For 14 crystals that contain tellurium, the band gap, density, maximum zone-centre phonon frequency without LO shift and formation energy below were computed with PBEsol using VASP.

| crystal | band gap (eV) | density (g/cm³) | max. phonon at Γ, no LO shift (cm⁻¹) | formation energy (eV/atom) |
|---|---|---|---|---|
| BaMgCdTeO6 (F-43m) | 0.2 | 6.582 | 775.68 | −1.86 |
| MgAlInTe2S2 (C2) | 1.5 | 4.075 | 431.86 | −0.72 |
| SrLi3GaTe4 (P-43m) | 0.8 | 4.135 | 368.75 | −0.70 |
| Zn3Cd2TeS4 (R3m) | 0.0 | 4.903 | 328.81 | −0.59 |
| TaNbCu6Te8 (P-42m) | 0.9 | 6.909 | 263.87 | −0.24 |
| PtGeTeS (R3m) | 0.0 | 9.055 | 228.51 | −0.10 |
| TaNbTe8 (P422) | 0.0 | 7.496 | 220.04 | −0.30 |
| Cd4Hg2Te3Se3 (P3m1) | 0.0 | 6.488 | 189.15 | −0.35 |
| PdTe2 (CdI2 type) | 0.0 | 8.376 | 184.55 | −0.37 |
| Hg3Te2Se (P3m1) | 0.0 | 7.914 | 160.52 | −0.14 |
| Hg3Te2Se (I-4m2) | 0.0 | 7.919 | 149.05 | −0.15 |
| Sn2Pb3Te3Se2 (Imm2) | 0.0 | 7.617 | 134.63 | −0.39 |
| Ge3SnTe4 (R3m) | 0.0 | 6.352 | 132.40 | −0.12 |
| Sn4PbTe4Se (I4/mmm) | 0.0 | 6.913 | 118.06 | −0.33 |

The maximum zone-centre phonon frequency without LO shift is highest for BaMgCdTeO6, at 775.68 cm⁻¹, and lowest for Sn4PbTe4Se, at 118.06 cm⁻¹. Where the maximum zone-centre phonon frequency without LO shift is higher, the band gap tends to be larger too. The trend fails for BaMgCdTeO6 against TaNbCu6Te8. With the higher maximum zone-centre phonon frequency without LO shift (775.68 cm⁻¹ against 263.87 cm⁻¹), BaMgCdTeO6 has the smaller band gap (0.2 eV against 0.9 eV). Averaged over the 3 crystals that contain cadmium, the maximum zone-centre phonon frequency without LO shift is 431.21 cm⁻¹, against 217.48 cm⁻¹ for the remainder.

Band gaps calculated with PBEsol usually fall below the measured ones.